### Crystals of space group I4mm and their band gaps

This table presents the band gaps of 7 crystals of space group I4mm. The values were computed with LDA using the unnamed plane-wave code. Unlike the other columns, the mean atomic mass is determined by the formula alone and was not calculated.

| crystal | mean atomic mass (u) | band gap (eV) |
|---|---|---|
| PbBiBrO2 | 105.62 | 1.64 |
| LaIrSi3 | 83.08 | 0.00 |
| BaSeO | 77.43 | 0.93 |
| SrTeO | 77.07 | 0.94 |
| GeAs | 73.78 | 0.00 |
| SrLaAlO4 | 45.36 | 2.94 |
| GaN | 41.87 | 0.15 |

The mean atomic mass and the band gap show no evident connection across these crystals. A mean band gap of 1.61 eV is found for the 4 entries that contain oxygen, against 0.05 eV for the rest of the table.